## Calculated band gaps of crystals of space group Fd-3m

The band gaps in this table were calculated for 13 crystals of space group Fd-3m with LDA. The calculations were run in GPAW. The crystal structures had been relaxed with PBEsol before these calculations. The mean atomic mass follows from the formula, so it is not a calculated result.

| crystal | band gap (eV) | mean atomic mass (u) |
|---|---|---|
| AlTlO2 | 2.11 | 65.84 |
| Ta2Sn2O7 | 1.45 | 64.66 |
| Sn3N4 | 0.50 | 58.88 |
| Lu2Ti2O7 | 2.53 | 50.70 |
| Lu2Si2O7 | 4.98 | 47.10 |
| Ge3N4 | 2.06 | 39.13 |
| Zn3O4 | 0.00 | 37.16 |
| RbAlO2 | 3.24 | 36.11 |
| Ti2C | 0.00 | 35.91 |
| ScGaN2 | 1.26 | 35.67 |
| Fe3O4 | 0.00 | 33.08 |
| MgAl | 0.00 | 25.64 |
| Si3N4 | 3.26 | 20.04 |

Moving one element down its group gives the series Si3N4 3.26 eV, Ge3N4 2.06 eV, Sn3N4 0.50 eV, and along it the band gap drops with each step. No clear connection between the band gap and the mean atomic mass can be seen among these crystals.